Distance to the site's neighbours, density of states near the Fermi level and change in volume per atom of point defects in crystals that contain copper

Each of the 12 point defects in crystals that contain copper in the table was calculated with HSE06 using the unnamed plane-wave code, and the columns give their distance to the site's neighbours, density of states near the Fermi level and change in volume per atom.

| crystal | crystal structure | defect | mean distance to neighbours (Å) | DOS within 0.4 eV of the Fermi level (states/eV per atom) | change in volume (%) |
|---|---|---|---|---|---|
| Cu2GeS3 | Imm2 | Bi-doped, cell of 30 atoms | 2.6503 | 0.24 | 3.25 |
| Ti2Cu | I4/mmm | Zr-doped, cell of 27 atoms | 2.8757 | 0.39 | 1.60 |
| SrCu2O3 | Cmmm | Au-doped, cell of 36 atoms | 1.9909 | 0.22 | 1.58 |
| Al3Cu2 | P-3m1 | Ge-doped, cell of 30 atoms | 2.5501 | 0.23 | 1.03 |
| Cu4Pd | C2/m | Au-doped, cell of 30 atoms | 2.6498 | 0.24 | 0.84 |
| Nb2Al3Cu | P6_3/mmc | 25% Pd | 2.5120 | 0.26 | 0.84 |
| Al2Cu | I4/mcm | 3.12% Li | 2.9436 | 0.28 | -0.06 |
| ScInCu | P6_3/mmc | Hf-doped, cell of 36 atoms | 3.0554 | 0.54 | -0.23 |
| TiAlCu2 | Heusler | Ni-doped, cell of 32 atoms | 2.5615 | 0.30 | -0.55 |
| Cu3BiSe4 | I-42m | Zr-doped, cell of 32 atoms | 2.5555 | 0.32 | -0.85 |
| Sr2Cu3O5 | Cmmm | Li-doped, cell of 40 atoms | 2.0505 | 0.15 | -1.12 |
| Cu3Sn | P6_3/mmc | Fe-doped, cell of 24 atoms | 2.6845 | 0.24 | -2.06 |

Of the crystals listed, Hf-doped ScInCu has the largest distance to the site's neighbours, 3.0554 Å, and Au-doped SrCu2O3 the smallest, 1.9909 Å. On the whole, the density of states near the Fermi level is higher where the distance to the site's neighbours is larger. The trend does not hold for Fe-doped Cu3Sn and Zr-doped Cu3BiSe4. With 2.6845 Å, Fe-doped Cu3Sn has the larger distance to the site's neighbours (against 2.5555 Å for Zr-doped Cu3BiSe4), but its density of states near the Fermi level is lower: 0.24 states/eV per atom against 0.32 states/eV per atom. A further exception is found for Bi-doped Cu2GeS3 and Nb2Al3Cu with 25% Pd. The distance to the site's neighbours of Bi-doped Cu2GeS3 is larger (2.6503 Å against 2.5120 Å), yet its density of states near the Fermi level is lower (0.24 states/eV per atom against 0.26 states/eV per atom).